Table of maximum zone-centre phonon frequency without LO shift, Poisson's ratio, longitudinal speed of sound and volume per atom for crystals of space group Imm2

This table holds calculated values of the maximum zone-centre phonon frequency without LO shift, Poisson's ratio, longitudinal speed of sound and volume per atom for 8 crystals of space group Imm2. All calculations used EAM and were run in LAMMPS 22 Jul 2025.

```json
[
  {"crystal": "CoNiCu", "max. phonon at Γ, no LO shift (cm⁻¹)": 266.1, "Poisson's ratio": 0.31, "longitudinal speed of sound (km/s)": 5.37, "volume per atom (Å³)": 11.3},
  {"crystal": "Co2NiCu", "max. phonon at Γ, no LO shift (cm⁻¹)": 309.3, "Poisson's ratio": 0.32, "longitudinal speed of sound (km/s)": 5.37, "volume per atom (Å³)": 11.3},
  {"crystal": "FeCoNi", "max. phonon at Γ, no LO shift (cm⁻¹)": 265.2, "Poisson's ratio": 0.34, "longitudinal speed of sound (km/s)": 5.15, "volume per atom (Å³)": 11.2},
  {"crystal": "Ni3Au", "max. phonon at Γ, no LO shift (cm⁻¹)": 252.1, "Poisson's ratio": 0.35, "longitudinal speed of sound (km/s)": 4.03, "volume per atom (Å³)": 12.5},
  {"crystal": "FeCoPd", "max. phonon at Γ, no LO shift (cm⁻¹)": 240.3, "Poisson's ratio": 0.37, "longitudinal speed of sound (km/s)": 4.98, "volume per atom (Å³)": 12.7},
  {"crystal": "CoCu3Pt3", "max. phonon at Γ, no LO shift (cm⁻¹)": 250.8, "Poisson's ratio": 0.38, "longitudinal speed of sound (km/s)": 3.91, "volume per atom (Å³)": 12.9},
  {"crystal": "FeNiPt", "max. phonon at Γ, no LO shift (cm⁻¹)": 258.9, "Poisson's ratio": 0.38, "longitudinal speed of sound (km/s)": 4.23, "volume per atom (Å³)": 11.9},
  {"crystal": "FeCoPt", "max. phonon at Γ, no LO shift (cm⁻¹)": 254.8, "Poisson's ratio": 0.39, "longitudinal speed of sound (km/s)": 4.26, "volume per atom (Å³)": 12.1}
]
```

Down one group (FeCoNi 5.15 km/s, FeCoPd 4.98 km/s, FeCoPt 4.26 km/s), the longitudinal speed of sound decreases without exception. In most cases, the crystal with the larger volume per atom has the lower longitudinal speed of sound.

Against the tendency, the longitudinal speed of sound of FeCoPd is higher than that of FeNiPt (4.98 km/s against 4.23 km/s), even though FeCoPd has the larger volume per atom (12.7 Å³ against 11.9 Å³). Averaged over the 3 crystals that contain platinum, the longitudinal speed of sound is 4.13 km/s. For the rest it is 4.98 km/s.